For 9 point defects in crystals that contain sulfur, the change in volume per atom and distance to the site's neighbours were calculated with MACE-MPA-0 in MACE 0.3.16. The results are given below.

| crystal | crystal structure | defect | change in volume (%) | mean distance to neighbours (Å) |
|---|---|---|---|---|
| CuAsS | Pnma | Mn-doped, cell of 24 atoms | 1.06 | 2.424 |
| MnCu2SnS4 | I-42m | 25% Pd | 1.31 | 2.418 |
| Mg3ZnS4 | P-6m2 | In-doped, cell of 32 atoms | 1.45 | 2.626 |
| OsS2 | Pa-3 | N-doped, cell of 48 atoms | -0.95 | 2.234 |
| Ga4Ag4TeSeS6 | P1 | 12.5% Mg | 1.13 | 2.485 |
| Zn5CdS6 | R3m | 20% Al | -0.06 | 2.378 |
| Ga2CS | P3m1 | Si-doped, +2% biaxial strain in the (0001) plane, cell of 36 atoms | -0.50 | 1.956 |
| Zn5Cd2Se2S5 | R3m | Cl-doped, cell of 42 atoms | 0.10 | 2.690 |
| LiTiS2 | P-3m1 | 25% As | 3.69 | 2.643 |

Of the crystals in the table, Cl-doped Zn5Cd2Se2S5 has the largest distance to the site's neighbours, at 2.690 Å, and Si-doped Ga2CS has the smallest distance to the site's neighbours, at 1.956 Å. In general, a larger change in volume per atom goes with a larger distance to the site's neighbours in this table.

The tendency does not hold for MnCu2SnS4 with 25% Pd and Cl-doped Zn5Cd2Se2S5. Although MnCu2SnS4 with 25% Pd has a larger change in volume per atom (1.31 % against 0.10 %), its distance to the site's neighbours is smaller (2.418 Å against 2.690 Å). A mean distance to the site's neighbours of 2.565 Å is found for the 3 crystals that contain zinc. The other crystals average 2.360 Å.